### Films that contain oxygen: mean nearest-neighbour distance, electron affinity and band gap

The mean nearest-neighbour distance, electron affinity and band gap of 15 films that contain oxygen are given in the table below. None of these values is measured: each was calculated with PBE in Quantum ESPRESSO.

\begin{tabular}{lrrrrr}
\hline
crystal & crystal structure & film & mean nearest-neighbour distance (Å) & electron affinity (eV) & band gap (eV) \\
\hline
LuScO3(001) & – & 12 Å, O at the surface & 2.099 & 2.108 & 3.963 \\
HfO2(001) & I4\_1/amd & 5.3 Å & 2.061 & 2.048 & 3.820 \\
SiO2(001) & P4\_12\_12 & 10.7 Å & 1.600 & 4.398 & 3.707 \\
LiAlO2(11-20) & R-3m & 8.5 Å & 1.890 & 2.350 & 3.526 \\
HfTiO4(010) & Pc & 15.0 Å & 1.904 & 4.337 & 2.911 \\
SiGeO4(010) & Pc & 14.3 Å & 1.655 & 5.156 & 2.848 \\
ZrO2(110) & I4\_1/amd & 4.3 Å & 1.977 & 2.555 & 2.743 \\
ZnBeO2(110) & I-42d & 9.1 Å & 1.700 & 3.650 & 2.661 \\
Ta2O5(010) & Pmmn & 6.6 Å & 1.939 & 3.651 & 1.966 \\
NbVO5(010) & Cm & 9.3 Å & 1.744 & 5.002 & 1.765 \\
TiO2(110) & rutile & 9.9 Å & 1.899 & 5.989 & 1.374 \\
ZnSiO3(100) & C2/m & 17.8 Å & 1.810 & 4.911 & 1.373 \\
MgZnO2(11-20) & R-3m & 9.1 Å & 2.052 & 3.767 & 1.107 \\
Ga2O3(001) & C2/m & 11.4 Å & 1.871 & 5.755 & 1.030 \\
Cs2O(11-20) & R-3m & 4.3 Å & 2.655 & 1.338 & 0.758 \\
\hline
\end{tabular}

There is a general tendency for the mean nearest-neighbour distance to be smaller where the electron affinity is larger. One exception concerns TiO2(110) and SiO2(001). The electron affinity is larger for TiO2(110) (5.989 eV) than for SiO2(001) (4.398 eV), while the mean nearest-neighbour distance of TiO2(110), at 1.899 Å, is larger than that of SiO2(001), at 1.600 Å.

Another case that does not fit is MgZnO2(11-20) against LiAlO2(11-20). Although MgZnO2(11-20) has the larger electron affinity, at 3.767 eV rather than 2.350 eV, its mean nearest-neighbour distance of 2.052 Å is larger than the 1.890 Å calculated for LiAlO2(11-20). Looking at the electron affinity, the two ends of the range are TiO2(110) at 5.989 eV and Cs2O(11-20) at 1.338 eV.